## Density, lattice parameter b and lattice parameter c of crystals of space group Pnnm that contain carbon

We report density, lattice parameter b and lattice parameter c of 8 crystals of space group Pnnm that contain carbon, all computed with PET-MAD-S 1.6 using UPET.

| crystal | density (g/cm³) | b (Å) | c (Å) |
|---|---|---|---|
| Mg2C3 | 2.2 | 6.4141 | 3.7208 |
| SnC | 6.7 | 6.2400 | 3.5025 |
| Zn2C | 6.4 | 4.7197 | 3.3222 |
| Zr2CN | 6.9 | 5.5648 | 3.2220 |
| Hf2CN | 13.2 | 5.4916 | 3.1792 |
| Ti2CN | 5.1 | 5.1597 | 2.9822 |
| Co2C | 8.1 | 4.3179 | 2.8470 |
| CN | 3.5 | 5.2748 | 2.3723 |

Where the lattice parameter c is larger, the lattice parameter b is usually larger too. Counter to this, the lattice parameter b of Zn2C (4.7197 Å) is smaller than that of Hf2CN (5.4916 Å), although Zn2C has the larger lattice parameter c (3.3222 Å against 3.1792 Å). Mg2C3 has the largest lattice parameter b (6.4141 Å), Co2C the smallest (4.3179 Å).